Computed minimum direct gaps, crystals of space group Fm-3m

For 7 crystals of space group Fm-3m, the table shows minimum direct gaps. These are results of LDA+U calculations run in Quantum ESPRESSO. Before these calculations, each structure was relaxed using r2SCAN. Mean atomic mass is not a calculated result. It follows from the formula.

| crystal | minimum direct gap (eV) | mean atomic mass (u) |
|---|---|---|
| SrCaHf2O6 | 3.652 | 58 |
| HfTiPb2O6 | 2.465 | 74 |
| Rb2TiCl6 | 2.382 | 48 |
| Rb2SnCl6 | 2.296 | 56 |
| SrCaTi2O6 | 2.119 | 32 |
| Rb2PtCl6 | 1.676 | 64 |
| Rb2PbCl6 | 1.059 | 66 |

The minimum direct gap ranges from 1.059 eV for Rb2PbCl6 to 3.652 eV for SrCaHf2O6. Knowing the mean atomic mass of a crystal in this table says little about its minimum direct gap. Among the crystals, the 4 that contain chlorine average 1.853 eV in minimum direct gap. The others average 2.745 eV.